Results for point defects in crystals that contain sulfur: gap between filled and empty levels and maximum atomic spin moment

The following table gives calculated values of the gap between filled and empty levels and maximum atomic spin moment for 9 point defects in crystals that contain sulfur. All calculations were carried out with SCAN in VASP. The calculations started from structures that had already been relaxed with PBEsol.

```
crystal,crystal structure,defect,gap between filled and empty levels (eV),max. spin moment of an atom (μB)
Pb2SeS,P4/nmm,"Pb-on-Se antisite, cell of 32 atoms",0.000,0.00
MoTeS,–,"14.3% P, sheet",0.330,0.18
SnPS3,–,"25% Tl, sheet",0.234,0.22
MgCdS2,R3m,"As-doped, cell of 28 atoms",0.509,0.29
K3NaS2O8,P-3m1,"H interstitial, cell of 29 atoms",1.238,0.32
Al2CS,R3m,"Al vacancy (3-fold site), cell of 27 atoms",0.746,0.38
Cr2S3,R-3,"B interstitial, cell of 31 atoms",0.054,2.93
Cu2ZnSnS4,I-4,"25% Mn, −0.8% biaxial strain in the (001) plane",0.000,4.12
MnCr2S4,spinel,"Cr-on-Mn antisite, cell of 28 atoms",0.000,4.16
```

Of all the crystals listed, the Cr-on-Mn antisite in MnCr2S4 had the largest maximum atomic spin moment and the Pb-on-Se antisite in Pb2SeS the smallest. Across these crystals, the gap between filled and empty levels did not follow the maximum atomic spin moment in any recognisable way.